We calculated the maximum atomic spin moments of 11 crystals of three elements. The method was r2SCAN+D3(BJ)-ATM. The calculations ran in the unnamed code. The mean atomic mass was not calculated. It is taken from the formula.

```
crystal,structure,mean atomic mass (u),max. spin moment of an atom (μB)
GaCuO2,P3m1,41.3,0.131
Ir3WO8,Immm,74.0,0.359
MgTiPt2,P4/mmm,115.6,0.554
Ti3WO8,Immm,38.0,0.583
CdCu3O4,P3m1,45.9,0.631
RuWO4,P-6m2,58.2,1.054
VPO4,Cmcm,24.3,1.524
Mg4VO5,I4/m,22.8,2.353
NaNdS2,R-3m,57.8,2.999
DyZnTl,P6_3/mmc,144.1,4.921
GdZnTl,P6_3/mmc,142.3,7.269
```

The maximum atomic spin moment does not tell us much about the mean atomic mass here. Split the table into two groups. The 7 crystals that contain oxygen have a mean maximum atomic spin moment of 0.948 μB. The rest have a mean of 3.936 μB. The maximum atomic spin moment ranges from 0.131 μB for GaCuO2 to 7.269 μB for GdZnTl.